Calculations with LAMMPS 22 Jul 2025 at the EAM level yielded the volume per atom and density reported below for 12 crystals of space group P3m1. The mean atomic mass requires no calculation, as it is fixed by the chemical formula.

| crystal | mean atomic mass (u) | volume per atom (Å³) | density (g/cm³) |
|---|---|---|---|
| AlCuPt2 | 120 | 14.3 | 13.982 |
| Co2Ni2PdPt | 89 | 12.4 | 11.999 |
| Fe3CoNiPt | 80 | 11.5 | 11.600 |
| Al2Cu2Ag2Au3 | 110 | 16.1 | 11.322 |
| Al2CuPt2 | 102 | 15.5 | 10.891 |
| TiTaCo | 96 | 15.6 | 10.241 |
| CoNi2Cu3 | 61 | 11.4 | 8.917 |
| CoNiCu | 60 | 11.3 | 8.906 |
| Fe3Co10Pd | 62 | 11.5 | 8.889 |
| Ti2TaCu3 | 78 | 15.1 | 8.544 |
| Al3Cu4Ag3 | 66 | 15.1 | 7.256 |
| Al3CuPt | 68 | 15.8 | 7.143 |

A higher mean atomic mass is mostly found in crystals whose density is also higher. This trend does not hold for every pair, however. Of CoNiCu and Al3CuPt, CoNiCu has the higher density (8.906 g/cm³ against 7.143 g/cm³), yet its mean atomic mass (60 u) is lower than that of Al3CuPt (68 u). That Al3CuPt is less dense than CoNiCu even though its atoms are heavier is explained by the space they occupy, namely 15.8 Å³ per atom against 11.3 Å³ for CoNiCu. Averaged over the 5 crystals that contain platinum, the density is 11.123 g/cm³, compared with 9.154 g/cm³ for the others. Of all entries, AlCuPt2 shows the highest density, 13.982 g/cm³, and Al3CuPt the lowest, 7.143 g/cm³.